Sheets that contain iodine: energy above the bulk and mean nearest-neighbour distance

This table presents the energy above the bulk and mean nearest-neighbour distance of 6 sheets that contain iodine. The values were computed with SevenNet-l3i5+D3(BJ) using SevenNet.

```
crystal           form  energy above the bulk (J/m²)  mean nearest-neighbour distance (Å)
Cd2I3Cl       3 layers                         0.197                               2.8825
YIO       single layer                         0.283                               2.6218
LaIO      single layer                         0.289                               2.7497
Bi2PICl2  single layer                         0.331                               2.7589
Zn2PI         2 layers                         0.439                               2.4192
ZnI2O6        2 layers                         0.891                               1.8647
```

A larger mean nearest-neighbour distance is usually accompanied by a lower energy above the bulk in this table. Not every pair follows the trend. Bi2PICl2, whose mean nearest-neighbour distance is larger than that of YIO (2.7589 Å versus 2.6218 Å), has an energy above the bulk of 0.331 J/m², which is higher than the 0.283 J/m² found for YIO. The extremes of the mean nearest-neighbour distance in this set are Cd2I3Cl, at 2.8825 Å, and ZnI2O6, at 1.8647 Å, the former being the largest and the latter the smallest.